**Computed volume per atom, minimum direct gap and effective hole mass for crystals that contain silicon**

I calculated the volume per atom, minimum direct gap and effective hole mass of 9 crystals that contain silicon with LAK in VASP and list the results in the table below. The mean atomic mass in the table is not a result of the calculations but follows directly from each formula.

```
crystal            mean atomic mass (u)  volume per atom (Å³)  minimum direct gap (eV)  hole mass (mₑ)
Sr3Si2Sb4 (C2/c)                  89.56                34.265                     0.94           0.353
SiC7 (P-43m)                      14.02                 6.939                     3.66           0.393
Sr3Si2As4 (C2/c)                  68.75                27.936                     1.45           0.442
LuSiO (R-3m)                      73.02                16.607                     1.42           0.661
Si3GeO8 (P2)                      23.74                 8.117                     5.21           1.079
HfTi2SiC4 (P3m1)                  43.79                13.353                     1.36           1.550
Hf2SiGeO8 (Imm2)                  48.81                10.663                     3.34           1.748
HfSi2GeO8 (I-4m2)                 36.27                10.143                     2.26           1.920
HfTi2SiO8 (Pmmm)                  35.86                10.559                     1.77           2.355
```

A higher mean atomic mass mostly goes along with a larger volume per atom in this set. Compare LuSiO and Sr3Si2As4. The mean atomic mass of LuSiO is higher (73.02 u against 68.75 u), but its volume per atom is smaller (16.607 Å³ against 27.936 Å³), contrary to the tendency. The volume per atom ranges from 6.939 Å³ for SiC7 to 34.265 Å³ for Sr3Si2Sb4. The 5 crystals that contain oxygen have a mean volume per atom of 11.218 Å³, against 20.623 Å³ for the rest.